Calculated electron mean free path at 300 K, Fermi velocity and volume per atom for 13 crystals that contain silicon are given in the table. The calculations used PBEsol as implemented in the unnamed plane-wave code.

| crystal | structure | electron mean free path at 300 K (nm) | mean Fermi velocity (×10⁵ m/s) | volume per atom (Å³) |
|---|---|---|---|---|
| TaSiC2 | P3m1 | 2.4 | 3.4 | 12.1 |
| BaSi2 | R-3m | 3.7 | 3.8 | 26.5 |
| Mo2SiC | Pmm2 | 4.9 | 4.1 | 12.6 |
| TaSiC2 | R-3m | 7.0 | 6.7 | 9.7 |
| Nb2Si | CdI2 type | 7.2 | 5.7 | 17.2 |
| TiSi | rock salt | 8.2 | 3.5 | 16.0 |
| ScSi | Cmcm | 9.2 | 4.3 | 17.6 |
| SrSi2 | CdI2 type | 14.1 | 6.2 | 22.7 |
| SrSi2 | R-3m | 15.2 | 4.4 | 24.3 |
| ZrSi | Cmcm | 20.4 | 4.9 | 17.2 |
| WSiGe | I4mm | 28.7 | 5.0 | 14.1 |
| PtRhSi | half-Heusler | 29.5 | 9.0 | 14.6 |
| Ru2SiGe | Heusler | 35.3 | 8.9 | 12.9 |

Crystals with a longer electron mean free path at 300 K tend to have a higher Fermi velocity as well, although the trend is not strict. This does not hold for SrSi2 (R-3m) and TaSiC2 (R-3m). Although the electron mean free path at 300 K of SrSi2 (R-3m) is longer (15.2 nm compared with 7.0 nm), its Fermi velocity is lower (4.4 ×10⁵ m/s compared with 6.7 ×10⁵ m/s). The highest Fermi velocity in the table belongs to PtRhSi (9.0 ×10⁵ m/s), and the lowest to TaSiC2 (P3m1) (3.4 ×10⁵ m/s).